The table below lists volume per atom, shortest interatomic distance and density for 6 crystals with the rutile structure, calculated with PBEsol in the unnamed code.

<table>
<tr><th>crystal</th><th>volume per atom (Å³)</th><th>shortest distance (Å)</th><th>density (g/cm³)</th></tr>
<tr><td>SnSe2</td><td>27.40</td><td>2.67</td><td>5.6</td></tr>
<tr><td>SnS2</td><td>23.26</td><td>2.52</td><td>4.3</td></tr>
<tr><td>HfO2</td><td>12.48</td><td>2.08</td><td>9.3</td></tr>
<tr><td>SnO2</td><td>12.18</td><td>2.07</td><td>6.8</td></tr>
<tr><td>NbO2</td><td>11.65</td><td>2.01</td><td>5.9</td></tr>
<tr><td>MgH2</td><td>10.04</td><td>1.93</td><td>1.4</td></tr>
</table>

The shortest interatomic distance is largest for SnSe2, with 2.67 Å, and smallest for MgH2, with 1.93 Å. Every crystal keeps its place whether the table is sorted by volume per atom or by shortest interatomic distance.